**Calculated distance to the site's neighbours, maximum atomic spin moment, substitution energy and change in volume per atom for point defects in crystals that contain selenium**

Take 8 point defects in crystals that contain selenium. Their distance to the site's neighbours, maximum atomic spin moment, substitution energy and change in volume per atom were worked out with r2SCAN+D3(BJ)-ATM in the unnamed code, and that is what the table shows.

| crystal | crystal structure | defect | mean distance to neighbours (Å) | max. spin moment of an atom (μB) | substitution energy (eV) | change in volume (%) |
|---|---|---|---|---|---|---|
| GaCuSe2 | I-42d | Ti-doped, cell of 32 atoms | 2.4754 | 0.9 | −0.69 | 0.551 |
| K3NaSe2O8 | P-3m1 | Nb-doped, cell of 42 atoms | 1.8437 | 0.5 | −3.64 | 2.232 |
| Cu2ZnSnSe4 | I-4 | Re-doped, cell of 40 atoms | 2.3899 | 0.6 | 2.40 | −1.372 |
| MgAlInSe4 | I-4 | Ge-doped, cell of 56 atoms | 2.5302 | 0.2 | 2.84 | 0.371 |
| Ba3In2SeO5 | P4/mmm | P-doped, cell of 44 atoms | 3.8570 | 0.7 | 3.25 | 0.155 |
| ZrHf3Se3S5 | Cm | V-doped, cell of 24 atoms | 2.4895 | 1.3 | 2.87 | −2.123 |
| Zn5Cd2Se2S5 | R3m | Sb-doped, cell of 42 atoms | 2.6667 | 0.3 | 3.35 | 1.631 |
| InCuSe2 | I-42d | Rh-doped, cell of 32 atoms | 2.4633 | 1.2 | 1.55 | 0.905 |

If you run down the column, Sb-doped Zn5Cd2Se2S5 has the highest substitution energy at 3.35 eV, and Nb-doped K3NaSe2O8 has the lowest at −3.64 eV. There is a tendency here: where the substitution energy is higher, the distance to the site's neighbours is usually larger too. The tendency does not hold for every pair. Re-doped Cu2ZnSnSe4 has the higher substitution energy (2.40 eV against −0.69 eV for Ti-doped GaCuSe2), yet its distance to the site's neighbours of 2.3899 Å is smaller than that of Ti-doped GaCuSe2, at 2.4754 Å.